This file holds minimum optical phonon frequency, Young's modulus, Debye temperature and Poisson's ratio for 12 crystals of space group Immm that contain silicon. The values come from PBEsol calculations run in the unnamed plane-wave code.

```
crystal   min. optical phonon at Γ (cm⁻¹)  Young's modulus (GPa)  elastic Debye temperature (K)  Poisson's ratio
WSi3O8                                201                  425.6                            836           0.2498
HfSi2                                 169                  201.5                            410           0.2653
Sc2AlSi2                              158                  174.3                            589           0.2270
Nb2CuSi2                              132                  278.3                            537           0.2665
Zr2AlSi2                              131                  212.2                            519           0.2487
Nb2CoSi2                              126                  341.0                            600           0.2438
Nb2NiSi2                              122                  333.2                            594           0.2424
Nb2PtSi2                              114                  295.5                            465           0.2772
Hf2AlSi2                               92                  217.6                            406           0.2530
TiNbSi2                                71                  182.7                            482           0.3082
TaNbSi2                               −81                  224.6                            417           0.2980
NbWSi2                               −128                  208.4                            394           0.3293
```

As a rule of thumb, a higher Poisson's ratio comes with a lower Debye temperature in this table. Some crystals do not follow it. One exception is TiNbSi2. It has a higher Poisson's ratio than Hf2AlSi2 (0.3082 against 0.2530), but its Debye temperature is higher (482 K against 406 K). Compare WSi3O8 (Poisson's ratio 0.2498, Debye temperature 836 K) with Hf2AlSi2 (Poisson's ratio 0.2530, Debye temperature 406 K). The Poisson's ratio is close, the Debye temperature is clearly different. Among these crystals, the Poisson's ratio of NbWSi2 is highest, at 0.3293. The Poisson's ratio of Sc2AlSi2 is lowest, at 0.2270. Negative entries in the phonon table mark imaginary frequencies. A structure with an imaginary frequency is not stable in the form given here.